For 7 crystals of space group Pmm2 that contain oxygen we computed the band gap, volume per atom and density at the PBEsol level in Quantum ESPRESSO. The results are given in the following table.

```json
[
  {"crystal": "Si3GeO8", "band gap (eV)": 3.861, "volume per atom (Å³)": 8.25, "density (g/cm³)": 4.78},
  {"crystal": "Sr2ZrTiO6", "band gap (eV)": 2.546, "volume per atom (Å³)": 13.12, "density (g/cm³)": 5.19},
  {"crystal": "NaLiTa2O6", "band gap (eV)": 2.201, "volume per atom (Å³)": 12.34, "density (g/cm³)": 6.57},
  {"crystal": "TiGeSeO2", "band gap (eV)": 0.293, "volume per atom (Å³)": 15.55, "density (g/cm³)": 4.94},
  {"crystal": "BC2O", "band gap (eV)": 0.000, "volume per atom (Å³)": 9.43, "density (g/cm³)": 2.24},
  {"crystal": "TiSnSeO2", "band gap (eV)": 0.000, "volume per atom (Å³)": 17.23, "density (g/cm³)": 5.35},
  {"crystal": "TiPbSeO2", "band gap (eV)": 0.000, "volume per atom (Å³)": 17.51, "density (g/cm³)": 6.94}
]
```

There is a tendency for a larger volume per atom to come with a higher density, with some exceptions. For TiGeSeO2 against NaLiTa2O6 it works the other way: the larger volume per atom belongs to TiGeSeO2 (15.55 Å³ against 12.34 Å³), but the density of TiGeSeO2 is lower (4.94 g/cm³ against 6.57 g/cm³). To get the density, divide the mean atomic mass (in u) by the volume per atom (in Å³) and multiply by 1.6605. That gives g/cm³. The series TiGeSeO2 15.55 Å³, TiSnSeO2 17.23 Å³, TiPbSeO2 17.51 Å³ differs in one element only, taken further down the same group each time. The volume per atom goes up at each step.